## Computed formation energy and maximum atomic spin moment for a set of crystals that contain caesium

Using PBE+U as implemented in VASP, we computed the formation energy and maximum atomic spin moment of 10 crystals that contain caesium, and the table shows them side by side.

```
crystal      structure  formation energy (eV/atom)  max. spin moment of an atom (μB)
CsNi2F6          Fd-3m                       −2.38                               1.6
Cs2Ni2Sb2O7      P-3m1                       −1.48                               2.0
CsCrAgO3          C2/c                       −1.60                               2.1
CsCoAs3O9           P1                       −1.71                               2.8
CsCoMo2O8          P-1                       −1.96                               3.1
CsCoW2O8           P-1                       −1.96                               3.2
Cs3NaFe2F8          C2                       −2.79                               3.8
Cs3Fe2F7        I4/mmm                       −2.80                               3.8
Cs4Mn3ZnF12       R-3m                       −2.94                               4.7
Cs2Mn3SiF12       R-3m                       −3.19                               4.7
```

In most rows, formation energy and maximum atomic spin moment pull in opposite directions: a higher formation energy usually comes with a smaller maximum atomic spin moment. CsCoAs3O9 and CsNi2F6 do not fit the pattern. The formation energy of CsCoAs3O9, −1.71 eV/atom, is higher than that of CsNi2F6, −2.38 eV/atom, but its maximum atomic spin moment is larger: 2.8 μB versus 1.6 μB. Splitting the table helps: the 5 entries that contain oxygen average −1.74 eV/atom in formation energy, the remaining ones −2.82 eV/atom.